## Net spin moments per atom across crystals of three elements

For 9 crystals of three elements I calculated the net spin moments per atom with revTPSS, using VASP 6.6.1, and collected the results in the table below. Before these calculations, the structures had been relaxed with a different method, PBEsol. Keep in mind that the mean atomic mass comes from the formula, not from the calculations.

| crystal | structure | net moment per atom (μB) | mean atomic mass (u) |
|---|---|---|---|
| DyTaO4 | P2/c | 0.83 | 67.91 |
| Cr2AgTe4 | spinel | 0.78 | 103.18 |
| CrAgS2 | R3m | 0.75 | 56.00 |
| VMnB | Fmmm | 0.20 | 38.90 |
| Cu2P2O7 | C2/m | 0.18 | 27.37 |
| HfVO4 | Pc | 0.17 | 48.90 |
| MnCuSb | I-4m2 | 0.00 | 80.08 |
| NaCrO2 | C2/m | 0.00 | 26.75 |
| CrMoSb4 | P2/m | 0.00 | 105.83 |

There is no clear trend linking net spin moment per atom and mean atomic mass among the entries here.